Calculated mean nearest-neighbour distance and surface energy for films with (11-20) faces that contain fluorine

For each of 9 films with (11-20) faces that contain fluorine, the table gives the mean nearest-neighbour distance and surface energy as calculated with PET-MAD-S 1.6 in UPET.

\begin{tabular}{lrrrr}
\hline
crystal & crystal structure & film & mean nearest-neighbour distance (Å) & surface energy (J/m²) \\
\hline
LuF3(11-20) & P-3m1 & 3.9 Å & 2.130 & 0.29 \\
NaTlF2(11-20) & R-3m & 7.0 Å & 2.265 & 0.33 \\
BaSrF4(11-20) & R-3m & 8.6 Å & 2.475 & 0.53 \\
Sr2ClF3(11-20) & R3m & 8.3 Å & 2.434 & 0.55 \\
NaYF4(11-20) & R-3m & 7.9 Å & 2.196 & 0.63 \\
CaCdF4(11-20) & R-3m & 7.6 Å & 2.266 & 0.71 \\
Ag2F(11-20) & CdI2 type & 5.9 Å & 2.423 & 0.78 \\
Cd2NF(11-20) & R-3m & 3.5 Å & 2.212 & 0.94 \\
RhF3(11-20) & R-3c & 4.9 Å & 1.918 & 1.34 \\
\hline
\end{tabular}

The highest surface energy belongs to RhF3(11-20) and the lowest surface energy to LuF3(11-20). No clear link between the surface energy and the mean nearest-neighbour distance appears in these data.